The table lists the band gaps of 18 crystals of space group C2, calculated with LDA in GPAW. Before these calculations, PBEsol relaxes the crystal structures. The mean atomic mass is not a result of the calculations but follows from the formula.

```
crystal,mean atomic mass (u),band gap (eV)
GaIn3Te2Se2,103.4,0.000
MgHgSnSe2S2,80.8,1.117
TaNb3Sb4,118.3,0.000
AgAuSb3,134.0,0.000
Al2GaIn2Sb5,96.2,0.338
Ba4Si7Ge,68.2,0.000
Al2GaIn2As5,72.8,0.553
Al2GaInTe2Se2,81.5,0.000
Ti2Si3Ge,42.1,0.000
Al2GaIn2N5,42.3,1.535
AuSbP2O7,44.8,1.865
Al2GaIn2P5,50.8,1.556
Si2SnO6,30.1,3.188
Ba4Si5Ge3,75.6,0.000
Ta3Si2Ge4,98.8,0.000
Li4ZrTiO6,21.9,2.925
ZrHfO4,55.6,4.585
Li2Ga2TeS3,47.1,2.397
```

Along Al2GaIn2N5 1.535 eV, Al2GaIn2P5 1.556 eV, Al2GaIn2As5 0.553 eV, Al2GaIn2Sb5 0.338 eV, where only one element moves down its group, the band gap goes up and down. In most pairs of crystals, the one with the larger band gap has the lower mean atomic mass. MgHgSnSe2S2 breaks the pattern relative to Ti2Si3Ge. Its band gap is larger (1.117 eV against 0.000 eV), and still its mean atomic mass is higher (80.8 u against 42.1 u).